## Results for crystals of space group Cm: formation energy and volume per atom

For 11 crystals of space group Cm, the formation energy and volume per atom were calculated with PET-OMAD-S. The calculations were performed with UPET, and the results are collected in the table.

```
crystal,formation energy (eV/atom),volume per atom (Å³)
In8AsP7,-0.10,25.85
HfGeSn2P4,-0.03,25.53
AlGa2In2As3P2,-0.30,23.72
Al4As3P,-0.46,22.24
MgZn2CdSeS3,-0.87,22.11
Si3Ge5,0.02,21.60
Al2Ga3As2P3,-0.41,21.21
AlGa2InAs3N,-0.27,20.61
Si7Ge,0.01,20.31
TaAgW3,0.29,16.16
Al6GaBN8,-1.25,9.97
```

The formation energy is highest for TaAgW3 (0.29 eV/atom) and lowest for Al6GaBN8 (-1.25 eV/atom). A systematic dependence of the volume per atom on the formation energy cannot be identified from these data. The mean formation energy amounts to -0.54 eV/atom for the 5 crystals that contain aluminium and to -0.11 eV/atom for all other crystals in the table.